Results for crystals of space group P-3m1 that contain silicon: density, formation energy and mean nearest-neighbour distance

For 11 crystals of space group P-3m1 that contain silicon, the density, formation energy and mean nearest-neighbour distance were calculated with PET-OMat-S using UPET, and the results are collected in the table below. The mean atomic mass column is taken from the formula rather than from the calculations.

```
crystal     density (g/cm³)  formation energy (eV/atom)  mean nearest-neighbour distance (Å)  mean atomic mass (u)
Hf5TaSi2C4           11.377                     -0.8585                                 2.35                 98.13
AlIr2Si2             10.349                     -0.5982                                 2.43                 93.52
Ba2EuSi6              4.577                     -0.3906                                 2.69                 66.13
YZn2Si2               4.689                     -0.2999                                 2.56                 55.17
Cr2Co2SiGe            7.540                     -0.2223                                 2.38                 53.76
Co2PtSi6              6.381                     -0.4528                                 2.31                 53.50
Ti3MoSi2              5.503                     -0.5607                                 2.58                 49.29
Al2PdSi2              4.144                     -0.0739                                 2.50                 43.31
Co2RuSi6              5.244                     -0.3827                                 2.32                 43.05
AlCo2Si2              5.362                     -0.5281                                 2.30                 40.20
Co2NiSi6              4.939                     -0.4374                                 2.30                 38.34
```

Sorting the table by formation energy shows the density generally decreasing, with some exceptions. The tendency does not hold for Cr2Co2SiGe and Co2NiSi6. The formation energy is -0.2223 eV/atom for Cr2Co2SiGe and -0.4374 eV/atom for Co2NiSi6, while the density is 7.540 g/cm³ and 4.939 g/cm³ respectively, so the density of Cr2Co2SiGe is higher. Of the crystals listed, Al2PdSi2 has the highest formation energy (-0.0739 eV/atom) and Hf5TaSi2C4 the lowest (-0.8585 eV/atom).